# Calculated maximum shift of a host atom and density of states near the Fermi level for point defects in crystals that contain copper

The table below lists the maximum shift of a host atom and density of states near the Fermi level of 11 point defects in crystals that contain copper. I calculated all values with PBEsol in GPAW.

<table>
<tr><th>crystal</th><th>crystal structure</th><th>defect</th><th>max. shift of a host atom (Å)</th><th>DOS within 0.4 eV of the Fermi level (states/eV per atom)</th></tr>
<tr><td>MgCuBi</td><td>half-Heusler</td><td>Mg vacancy, cell of 23 atoms</td><td>0.06</td><td>0.2</td></tr>
<tr><td>Al5CuWMo</td><td>P4/mmm</td><td>Cu-on-W antisite, cell of 32 atoms</td><td>0.10</td><td>0.2</td></tr>
<tr><td>Ga2Cu</td><td>P4/mmm</td><td>Ga interstitial, cell of 25 atoms</td><td>0.20</td><td>0.3</td></tr>
<tr><td>Cu</td><td>fcc</td><td>H interstitial, cell of 28 atoms</td><td>0.04</td><td>0.3</td></tr>
<tr><td>AlCu2Sn</td><td>P-6m2</td><td>Al vacancy, cell of 31 atoms</td><td>0.13</td><td>0.4</td></tr>
<tr><td>NiCu7</td><td>Fm-3m</td><td>Ni vacancy, cell of 31 atoms</td><td>0.02</td><td>0.4</td></tr>
<tr><td>Al8Cu3Ru</td><td>C222</td><td>Al vacancy (next to 11 Al and 4 Cu), cell of 35 atoms</td><td>0.13</td><td>0.4</td></tr>
<tr><td>Al4CoCu</td><td>P4/mmm</td><td>Cu vacancy, cell of 23 atoms</td><td>0.09</td><td>0.5</td></tr>
<tr><td>CuSe2</td><td>Pa-3</td><td>Se vacancy, cell of 23 atoms</td><td>0.14</td><td>0.6</td></tr>
<tr><td>SrTiCuH6</td><td>F-43m</td><td>Cu vacancy, cell of 35 atoms</td><td>0.15</td><td>0.6</td></tr>
<tr><td>NbCu2</td><td>cubic Laves</td><td>Nb-on-Cu antisite, cell of 24 atoms</td><td>0.07</td><td>1.1</td></tr>
</table>

The maximum shifts of a host atom range from 0.02 Å for the Ni vacancy in NiCu7 up to 0.20 Å for the Ga interstitial in Ga2Cu. Here the density of states near the Fermi level and the maximum shift of a host atom appear to go their own ways.